## Computed volume per atom and density of states near the Fermi level of crystals of space group P3m1

For 14 crystals of space group P3m1, we calculated the volume per atom and density of states near the Fermi level with LDA in VASP, and the results are collected below.

| crystal | volume per atom (Å³) | DOS within 0.2 eV of the Fermi level (states/eV per atom) |
|---|---|---|
| HfMnN2 | 10.456 | 0.747 |
| HfTaCN | 11.334 | 0.649 |
| TiVMoN3 | 9.021 | 0.492 |
| Ti2GeSnC2 | 15.987 | 0.475 |
| VMoC | 11.251 | 0.468 |
| TaVN | 11.620 | 0.451 |
| MoSnTeS3 | 20.814 | 0.442 |
| TaNbVC3 | 10.124 | 0.404 |
| HfNb2CN2 | 10.820 | 0.403 |
| ZnGaNiBi | 17.809 | 0.372 |
| Ga2SbAsN2 | 16.695 | 0.153 |
| Si3Ge2SnC2 | 16.731 | 0.129 |
| Si2GeSn | 23.525 | 0.106 |
| In2SbP | 29.066 | 0.056 |

The density of states near the Fermi level and the volume per atom run roughly against each other in this table, in that a higher density of states near the Fermi level usually comes with a smaller volume per atom. Comparing HfTaCN and TaNbVC3 shows an exception. The density of states near the Fermi level is higher for HfTaCN (0.649 states/eV per atom) than for TaNbVC3 (0.404 states/eV per atom). The volume per atom, however, is larger for HfTaCN (11.334 Å³) than for TaNbVC3 (10.124 Å³). Taking only the 3 crystals that contain hafnium, the mean density of states near the Fermi level is 0.600 states/eV per atom. For the others it is 0.323 states/eV per atom. Bear in mind that such calculations cannot tell us whether each of these crystals can be made, and some exist only on paper.